### Density and mean nearest-neighbour distance of crystals that contain vanadium

MACE calculations at the MACE-MPA-0 level gave the density and mean nearest-neighbour distance of 14 crystals that contain vanadium shown in the table. Values of the mean atomic mass follow from the composition and were not obtained from the calculations.

```
crystal      structure  density (g/cm³)  mean nearest-neighbour distance (Å)  mean atomic mass (u)
VAl3O6              R3             4.11                               1.8900                  22.8
VO2           fluorite             5.00                               2.0754                  27.6
Ti3VCN3           Amm2             5.51                               2.0803                  31.1
V2C          CdI2 type             5.79                               2.0222                  38.0
V2N              P-31m             6.06                               1.9970                  38.6
VAl             P4/mmm             4.51                               2.6393                  39.0
TaNb2VO10           P1             4.87                               1.8402                  41.3
Zr5TiV2C4N4       P2/m             6.51                               2.2101                  44.4
V3Ga             Pm-3n             6.76                               2.4609                  55.6
V2InC         P6_3/mmc             7.05                               2.2575                  57.2
TaNb4VN6        P4/mmm             8.86                               2.1127                  57.3
NbVNi6            Pmm2             8.66                               2.4960                  62.0
BaVSe3        P6_3/mmc             5.66                               2.7128                  85.0
Hf5VC4           P-3m1            11.37                               2.2205                  99.1
```

Of all crystals in the table, BaVSe3 has the largest mean nearest-neighbour distance, at 2.7128 Å. TaNb2VO10 has the smallest, at 1.8402 Å. A higher mean atomic mass usually goes together with a larger mean nearest-neighbour distance in this table. TaNb4VN6 has a higher mean atomic mass than VAl (57.3 u against 39.0 u), but its mean nearest-neighbour distance is smaller (2.1127 Å against 2.6393 Å). TaNb2VO10 and VO2 form another exception. Although TaNb2VO10 has a higher mean atomic mass than VO2 (41.3 u and 27.6 u), the mean nearest-neighbour distance of TaNb2VO10 (1.8402 Å) is smaller than that of VO2 (2.0754 Å).